## Crystals of space group Immm: formation energy, band gap and maximum atomic spin moment

For 10 crystals of space group Immm, the table gives the formation energy, band gap and maximum atomic spin moment calculated with HSE06 in the unnamed code.

```
crystal      formation energy (eV/atom)  band gap (eV)  max. spin moment of an atom (μB)
Ti3VO8                          -3.0304           2.31                               0.9
BaY2NiO5                        -2.9833           3.00                               1.7
Ti3WO8                          -2.8161           0.00                               0.8
Mg2VO3                          -2.6991           3.27                               2.3
Sr2MnO3                         -2.4226           0.00                               3.3
Mg2NiO3                         -2.3741           5.28                               1.7
HfVSn2O8                        -2.3483           2.80                               0.9
Ir3WO8                          -1.1195           0.00                               0.3
V3GeS8                          -0.6939           0.00                               1.6
Al2InFe3Co6                     -0.3308           0.00                               3.3
```

In these data, band gap and maximum atomic spin moment do not appear to be related in any clear way.